## Table of effective hole mass, formation energy and minimum direct gap for crystals that contain tin

The table lists the calculated effective hole mass, formation energy and minimum direct gap of 8 crystals that contain tin, obtained with rev-vdW-DF2 in Quantum ESPRESSO.

\begin{tabular}{lrrr}
\hline
crystal & hole mass (mₑ) & formation energy (eV/atom) & minimum direct gap (eV) \\
\hline
CdSnCl4 (C2/m) & 1.67 & -1.174 & 3.15 \\
SnPbCl4 (P2/m) & 1.18 & -1.200 & 2.49 \\
SnI2 (Pnma) & 0.98 & -0.784 & 1.88 \\
ZrPt2SnS8 (P2) & 1.02 & -0.762 & 1.26 \\
ZnSnSe2 (R3m) & 0.43 & -0.443 & 0.82 \\
SnPbTeSe (Pmn2\_1) & 0.23 & -0.398 & 0.59 \\
Ge5Sn3TeSe7 (Pm) & 0.36 & -0.300 & 0.58 \\
GeSnBi4Te8 (C2/m) & 0.08 & -0.218 & 0.40 \\
\hline
\end{tabular}

- Where the formation energy is higher, the minimum direct gap is mostly smaller.
- CdSnCl4 runs against this tendency: its formation energy is higher than that of SnPbCl4 (−1.174 eV/atom vs. −1.200 eV/atom), but its minimum direct gap is larger (3.15 eV vs. 2.49 eV).
- CdSnCl4 has the largest minimum direct gap in the table (3.15 eV), and GeSnBi4Te8 has the smallest minimum direct gap (0.40 eV).